The table below gives ionisation energy, band gap and electron affinity for 7 films with (110) faces. All values were obtained from r2SCAN calculations carried out in GPAW. Relaxation of the crystal structures had been carried out earlier, with PBEsol.

```
crystal,crystal structure,film,ionisation energy (eV),band gap (eV),electron affinity (eV)
GaN(110),zinc blende,6.4 Å,6.074,2.1,3.975
GaCuSe2(110),I-42d,9.9 Å,5.335,1.3,4.002
TlI(110),–,"15 Å, Tl at the surface",5.565,1.8,3.727
Cs2PdF6(110),Fm-3m,9.5 Å,7.591,2.6,5.027
GaP(110),zinc blende,21.1 Å,5.573,1.3,4.241
InCuSe2(110),I-42d,4.1 Å,5.410,1.5,3.886
HfC(110),zinc blende,3.5 Å,3.848,0.8,3.006
```

The values of the electron affinity span a range between HfC(110), at 3.006 eV, and Cs2PdF6(110), at 5.027 eV. Crystals with a larger electron affinity tend to have a higher ionisation energy as well, although the trend is not strict. An example that departs from the trend is GaCuSe2(110). Its electron affinity of 4.002 eV lies above the 3.727 eV of TlI(110), yet its ionisation energy is lower: 5.335 eV against 5.565 eV.